# Calculated density of states near the Fermi level and volume per atom for crystals of space group Cm

Listed here are 13 crystals of space group Cm and their density of states near the Fermi level and volume per atom, each value calculated by GPAW with PBEsol.

| crystal | DOS within 0.2 eV of the Fermi level (states/eV per atom) | volume per atom (Å³) |
|---|---|---|
| CoNiPd2 | 1.14 | 12.7 |
| Pt3TeSe4S | 0.28 | 20.2 |
| Co2CuPt | 1.12 | 12.0 |
| NbWSi2Ge2 | 0.27 | 14.7 |
| Ce2ZnCu3 | 1.47 | 17.8 |
| Si3GeC | 0.05 | 16.3 |
| ZrW3Si5 | 0.40 | 14.8 |
| Co3SiSn3 | 0.61 | 16.3 |
| TaNb2N3 | 0.09 | 10.6 |
| Sr3Zr3Co2Ni2 | 0.99 | 22.9 |
| Ge3Sn5 | 0.08 | 30.0 |
| Al4Ni3 | 0.34 | 12.9 |
| AlCuAg2 | 0.27 | 14.9 |

Sorting by volume per atom gives no clear trend in density of states near the Fermi level. Of all entries, Ge3Sn5 has the largest volume per atom, 30.0 Å³, and TaNb2N3 the smallest volume per atom, 10.6 Å³.

CoNiPd2 and Al4Ni3 have nearly equal volume per atom (12.7 Å³, 12.9 Å³) but clearly different density of states near the Fermi level (1.14 states/eV per atom, 0.34 states/eV per atom). Volume per atom averages 20.3 Å³ over the 3 crystals that contain germanium and 15.5 Å³ over the remaining ones.